Below are the Grüneisen parameter, Young's modulus, c-axis thermal expansion coefficient at 300 K and transverse speed of sound of 12 crystals that contain indium, all calculated in UPET 0.3.1 at the PET-OMAD-S level.

| crystal | Grüneisen parameter at 300 K | Young's modulus (GPa) | c-axis thermal expansion coefficient at 300 K (×10⁻⁶/K) | transverse speed of sound (km/s) |
|---|---|---|---|---|
| In2SbAs (P3m1) | 0.5 | 52.15 | -6 | 1.880 |
| GaInF6 (R-3) | 0.6 | 61.37 | -3 | 2.475 |
| Ga2InN3 (P3m1) | 0.8 | 193.69 | 3 | 3.407 |
| ScInO3 (P6_3/mmc) | 1.1 | 164.22 | 7 | 3.378 |
| GaInO3 (P6_3/mmc) | 1.2 | 199.05 | 4 | 3.370 |
| KInSe2 (I4/mcm) | 1.5 | 31.42 | 4 | 1.632 |
| Sc3InN4 (I4/mmm) | 1.9 | 325.27 | 8 | 4.912 |
| ScAlInN3 (P3m1) | 2.0 | 302.26 | 6 | 4.494 |
| ScIn2N3 (P-3m1) | 2.0 | 253.52 | 10 | 3.723 |
| ScAlIn2N4 (R-3m) | 2.0 | 275.46 | 10 | 4.033 |
| ScGaInN3 (P3m1) | 2.1 | 241.68 | 9 | 3.706 |
| InAs (NiAs type) | 2.1 | 42.89 | 17 | 1.504 |

Broadly, Grüneisen parameter and c-axis thermal expansion coefficient at 300 K rise together, so a larger Grüneisen parameter usually means a larger c-axis thermal expansion coefficient at 300 K. Compare KInSe2 and ScInO3: the Grüneisen parameter is 1.5 against 1.1, so larger for KInSe2, but the c-axis thermal expansion coefficient at 300 K of KInSe2, 4 ×10⁻⁶/K, is smaller than the 7 ×10⁻⁶/K of ScInO3.